Calculations with HSE06@PBE in GPAW 26.7.0 gave the ionisation energy, band gap and electron affinity of 10 films with (100) faces. These values are collected in the table. The geometries were not relaxed in these runs. They had been relaxed with PBEsol before.

<table>
<tr><th>crystal</th><th>crystal structure</th><th>film</th><th>ionisation energy (eV)</th><th>band gap (eV)</th><th>electron affinity (eV)</th></tr>
<tr><td>SiGeSn2O8(100)</td><td>Cmm2</td><td>9.6 Å</td><td>8.341</td><td>2.6</td><td>5.8</td></tr>
<tr><td>In2O3(100)</td><td>Pbcn</td><td>16.0 Å</td><td>6.944</td><td>2.2</td><td>4.8</td></tr>
<tr><td>MgZnCdO3(100)</td><td>Imm2</td><td>10.0 Å</td><td>6.716</td><td>2.3</td><td>4.4</td></tr>
<tr><td>LiInO2(100)</td><td>I4_1/amd</td><td>8.7 Å</td><td>6.636</td><td>3.3</td><td>3.4</td></tr>
<tr><td>HfO2(100)</td><td>–</td><td>9 Å, Hf at the surface</td><td>6.243</td><td>4.9</td><td>1.4</td></tr>
<tr><td>AlGa2As2P(100)</td><td>I-4m2</td><td>4.0 Å</td><td>5.840</td><td>2.4</td><td>3.4</td></tr>
<tr><td>AlGa2SbAs2(100)</td><td>Pmn2_1</td><td>6.2 Å</td><td>5.284</td><td>0.7</td><td>4.6</td></tr>
<tr><td>NaBiS2(100)</td><td>Fdd2</td><td>9.9 Å</td><td>5.156</td><td>1.4</td><td>3.8</td></tr>
<tr><td>In2PBr(100)</td><td>Pmn2_1</td><td>6.2 Å</td><td>4.932</td><td>0.6</td><td>4.3</td></tr>
<tr><td>K3AuGe4(100)</td><td>Pmmn</td><td>16.4 Å</td><td>3.310</td><td>0.6</td><td>2.7</td></tr>
</table>

5 crystals in the table contain oxygen. Their mean band gap is 3.1 eV. The others average 1.1 eV. Where the band gap is larger, the ionisation energy is mostly higher too. Check HfO2(100) and In2O3(100) for yourself. HfO2(100) has the larger band gap (4.9 eV, against 2.2 eV for In2O3(100)), yet its ionisation energy (6.243 eV) is lower than that of In2O3(100) (6.944 eV).